# Point defects in crystals that contain copper: defect formation energy and outward shift of the neighbours

The table lists the defect formation energy and outward shift of the neighbours of 15 point defects in crystals that contain copper, calculated with PBEsol in the unnamed code.

| crystal | crystal structure | defect | defect formation energy (eV) | mean outward shift of neighbours (Å) |
|---|---|---|---|---|
| Na2Cu2TeO6 | C2/m | Na-on-Cu antisite, cell of 33 atoms | -1.588 | 0.23 |
| NbCuPd6 | P4/mmm | Pd vacancy (next to 4 Nb and 8 Pd), cell of 31 atoms | 1.913 | -0.05 |
| Cu3SbSe4 | I-42m | Sb-on-Cu antisite (site 1 of 2), cell of 32 atoms | 1.714 | 0.36 |
| La4Cu3Bi8 | P-4m2 | Cu vacancy (site 1 of 3), cell of 29 atoms | -0.027 | -0.07 |
| Ba2CuHgS4 | P4/mmm | Hg-on-S antisite (5-fold site), cell of 32 atoms | 1.762 | 0.00 |
| Al6Cu5Rh | Pmmm | Al-on-Cu antisite (next to 8 Al, 5 Cu and 1 Rh), cell of 24 atoms | 1.247 | 0.04 |
| InCuSe2 | I-42d | Cu-on-Se antisite, cell of 32 atoms | 2.876 | -0.04 |
| Ta6NbCu2Ru5 | Pm | Ru-on-Cu antisite (13-fold site), cell of 28 atoms | -0.918 | 0.01 |
| YCu3Te3 | R-3 | Y vacancy, cell of 27 atoms | 3.480 | -0.03 |
| Al3Cu2 | C2/m | Cu vacancy, cell of 34 atoms | 0.869 | -0.02 |
| CuIrGeS4 | Imma | Ir-on-Ge antisite, cell of 28 atoms | 0.371 | -0.06 |
| Cu3Ag3Sn2 | Pm | Sn-on-Ag antisite (site 1 of 3), cell of 32 atoms | 0.830 | 0.06 |
| CuRh2Se4 | spinel | Rh-on-Cu antisite, cell of 28 atoms | 0.122 | -0.01 |
| Al3Cu | C2/m | Cu vacancy, cell of 47 atoms | 0.927 | -0.01 |
| InCu7O4 | C2/m | Cu vacancy (site 2 of 4), cell of 23 atoms | 0.389 | 0.05 |

In this table, defect formation energy and outward shift of the neighbours show no clear relation. The highest defect formation energy belongs to the Y vacancy in YCu3Te3 (3.480 eV), the lowest to the Na-on-Cu antisite in Na2Cu2TeO6 (-1.588 eV).